## Bulk modulus, Debye temperature and formation energy in a set of crystals that contain osmium

This table gathers calculated bulk modulus, Debye temperature and formation energy for 13 crystals that contain osmium. The calculations were done in MACE with MACE-MPA-0.

| crystal | bulk modulus (GPa) | elastic Debye temperature (K) | formation energy (eV/atom) |
|---|---|---|---|
| TiOsSb (P31m) | 141.9 | 237.6 | −0.169 |
| HoOs2Ge2 (I4/mmm) | 150.8 | 270.2 | −0.385 |
| Al2Os6C (P4/mmm) | 283.9 | 290.7 | 0.256 |
| GaOs2P (P2_1) | 184.1 | 302.1 | −0.095 |
| Ru2Os2GeSn3 (P1) | 160.4 | 319.4 | 0.082 |
| HfOs (CsCl type) | 235.7 | 328.1 | −0.708 |
| Zr2Co3Os (R-3m) | 189.1 | 331.0 | −0.339 |
| LiMgOs2O6 (R32) | 169.5 | 398.2 | −1.534 |
| Ba2GaOsO6 (Fm-3m) | 133.3 | 398.9 | −2.095 |
| MnCoOsSi (F-43m) | 218.8 | 426.8 | −0.322 |
| Sr2ZrOsO6 (P4/mmm) | 159.1 | 440.0 | −2.566 |
| Li2PtOsO6 (R-3) | 137.8 | 449.7 | −1.300 |
| Sr2OsGeO6 (Fm-3m) | 157.8 | 472.2 | −2.049 |

Of the crystals in the table, Sr2OsGeO6 has the highest Debye temperature, at 472.2 K, and TiOsSb has the lowest Debye temperature, at 237.6 K. As a rule of thumb for this table, the formation energy is lower in crystals whose Debye temperature is higher. The tendency does not hold everywhere. Compare Ru2Os2GeSn3 and HoOs2Ge2: the Debye temperature is 319.4 K for Ru2Os2GeSn3 and 270.2 K for HoOs2Ge2, while the formation energy is 0.082 eV/atom for Ru2Os2GeSn3 and −0.385 eV/atom for HoOs2Ge2, so the formation energy of Ru2Os2GeSn3 is higher. A similar exception appears for MnCoOsSi and HfOs. Here the Debye temperature of MnCoOsSi is higher, 426.8 K against 328.1 K for HfOs, but the formation energy of MnCoOsSi is higher: −0.322 eV/atom compared with −0.708 eV/atom.